We ran PBEsol+D3(BJ) calculations in SIESTA on 17 crystals that contain arsenic and collected their bulk modulus and shear modulus in the table below.

```
crystal       structure  bulk modulus (GPa)  shear modulus (GPa)
InAs           wurtzite               59.59                 25.5
InAs               Pa-3               61.00                 26.3
InAs        zinc blende               61.26                 26.3
In3As2P            Imm2               62.96                 28.3
In2AsP            P-4m2               63.84                 29.2
In3AsPN            Imm2               81.02                 29.8
MgZnGe2As4          I-4               69.29                 30.5
AlInAs2            P3m1               67.54                 31.4
ZnAlAsSe            R3m               69.75                 32.2
Al2SbAs             R3m               64.43                 33.4
GaInAsP            Pmm2               72.05                 37.0
Al3As2P            Imm2               78.95                 41.1
AlGa2As3           P3m1               74.34                 42.1
Al5As2P3          I-4m2               82.79                 42.8
GaAs               Pa-3               74.14                 45.3
Ga2AsP            P-4m2               77.73                 47.1
Ga3AsPN            Imm2               96.71                 51.9
```

The bulk modulus ranges from 59.59 GPa for InAs (wurtzite) up to 96.71 GPa for Ga3AsPN. If you sort by shear modulus, you will see the bulk modulus climb along with it for most of the crystals, though not for every one. An exception to watch for is GaInAsP. Its shear modulus of 37.0 GPa is above the 29.8 GPa of In3AsPN, and still its bulk modulus (72.05 GPa) is lower than that of In3AsPN (81.02 GPa). Another case is GaAs against Al3As2P. With 45.3 GPa, GaAs has a higher shear modulus than Al3As2P with 41.1 GPa, and still the bulk modulus of GaAs, 74.14 GPa, is lower than that of Al3As2P, 78.95 GPa.